### Crystals of space group P2_13 compared by maximum zone-centre phonon frequency without LO shift, bulk modulus and elastic constant C44

Below are maximum zone-centre phonon frequency without LO shift, bulk modulus and elastic constant C44 of 15 crystals of space group P2_13. None of the values is measured. They were computed in VASP 6.6.1 with PBEsol.

```
crystal  max. phonon at Γ, no LO shift (cm⁻¹)  bulk modulus (GPa)  C44 (GPa)
IrSbTe                                  206.3               140.2         73
IrSbSe                                  237.0               150.6         75
NiAsSe                                  253.4               120.6         54
GaRh                                    262.0               195.9         75
IrAsSe                                  278.3               174.9         88
CoGe                                    299.8               185.2         97
PdAsS                                   322.7               121.7         36
IrSbS                                   356.2               161.9         81
IrSi                                    356.5               273.3         96
AlCo                                    418.4               178.6         85
TcSi                                    439.3               247.8        144
ReSi                                    450.0               273.9        157
OsSi                                    477.8               233.6        159
FeSi                                    481.5               240.4        161
SnSO                                    517.4               108.3         19
```

The elastic constant C44 and the bulk modulus tend to rise together. Crystals with a higher elastic constant C44 mostly have a higher bulk modulus. IrAsSe and GaRh form an exception. IrAsSe has a higher elastic constant C44 (88 GPa against 75 GPa). Its bulk modulus is lower all the same (174.9 GPa against 195.9 GPa). Split the table by whether the crystals contain silicon. The 5 that do average 253.8 GPa in bulk modulus. The rest average 153.8 GPa.